### Comparison of crystals of space group P3m1 by minimum direct gaps

Below are the minimum direct gaps of 10 crystals of space group P3m1, obtained from PBE+D3(BJ) calculations in VASP. The mean atomic mass requires no calculation, since the formula alone fixes it.

```
crystal      mean atomic mass (u)  minimum direct gap (eV)
SiGeN2                         32                     1.44
Li2CuBr2Cl                     45                     2.23
HfSn2Se3S3                     83                     1.15
Ga7InS8                        54                     1.34
Zr2SeS3                        60                     1.01
Ga8Te2Se5S                     77                     0.36
Ga2In6Se5S3                    82                     0.46
Al2Ga5InTe8                    96                     0.62
Ag3AuI4                       129                     0.99
AlBN2                          16                     1.60
```

Ordered by mean atomic mass, the crystals fall roughly into the reverse order of minimum direct gap. The trend does not hold for Ag3AuI4 relative to Ga8Te2Se5S. The mean atomic mass is higher for Ag3AuI4 (129 u) than for Ga8Te2Se5S (77 u), while the minimum direct gap is larger for Ag3AuI4 (0.99 eV) than for Ga8Te2Se5S (0.36 eV). The minimum direct gap ranges from 0.36 eV for Ga8Te2Se5S to 2.23 eV for Li2CuBr2Cl. Not all of these crystals need be realizable, since calculations of this kind do not address synthesis, and some exist only on paper.